Here 12 crystals of space group Pmn2_1 are set out with their maximum atomic spin moment and volume per atom. None of these figures is measured: each was computed with PBE+U in VASP.

| crystal | max. spin moment of an atom (μB) | volume per atom (Å³) |
|---|---|---|
| CsV3SbO9 | 1.1 | 13.6 |
| VCrAgO5 | 2.1 | 13.5 |
| NaLi2VO4 | 0.0 | 12.2 |
| KTaMn3O9 | 3.3 | 12.6 |
| Na2MnSiO4 | 4.6 | 13.5 |
| VFe2O3F3 | 3.8 | 11.8 |
| Na4MnTlO4 | 3.8 | 15.4 |
| KTaCr3O9 | 2.4 | 12.8 |
| BaMnCrO4 | 3.9 | 14.3 |
| RbTaCr3O9 | 2.4 | 12.9 |
| Na3VO4 | 0.0 | 15.5 |
| CsTaCr3O9 | 2.5 | 13.2 |

With volumes per atom of 15.4 Å³ and 15.5 Å³, Na4MnTlO4 and Na3VO4 are close in volume per atom. Their maximum atomic spin moments, however, are 3.8 μB and 0.0 μB respectively. Setting the volume per atom against the maximum atomic spin moment, we find no consistent pattern in these crystals.